Listed below are 13 crystals of space group R-3c together with their lattice parameter a and effective hole mass, each obtained from a PBE calculation in GPAW.

| crystal | a (Å) | hole mass (mₑ) |
|---|---|---|
| AlInO3 | 5.23 | 1.7 |
| Ga2O3 | 5.09 | 1.4 |
| ScBS3 | 5.97 | 0.6 |
| RhF3 | 5.02 | 2.8 |
| YAlO3 | 5.31 | 0.9 |
| Sc2Se3 | 6.76 | 0.3 |
| ScBO3 | 4.79 | 1.7 |
| ZnCO3 | 4.71 | 1.7 |
| MgCO3 | 4.69 | 3.3 |
| CaCO3 | 5.05 | 2.7 |
| Y2Se3 | 7.19 | 0.5 |
| CdCO3 | 4.99 | 1.7 |
| LuBO3 | 4.96 | 1.3 |

At 3.3 mₑ, the effective hole mass of MgCO3 exceeds that of every other entry, and at 0.3 mₑ, the effective hole mass of Sc2Se3 is below all the rest. Taken as a whole, the table suggests that a smaller effective hole mass usually accompanies a larger lattice parameter a. An exception is AlInO3 compared with LuBO3: although the lattice parameter a of AlInO3 is larger (5.23 Å against 4.96 Å), its effective hole mass is larger (1.7 mₑ against 1.3 mₑ). The effective hole masses of Ga2O3 and RhF3, at 1.4 mₑ and 2.8 mₑ, are well apart, even though their lattice parameters a are nearly equal at 5.09 Å and 5.02 Å. The 4 crystals that contain carbon have a mean effective hole mass of 2.4 mₑ, against 1.2 mₑ for the rest.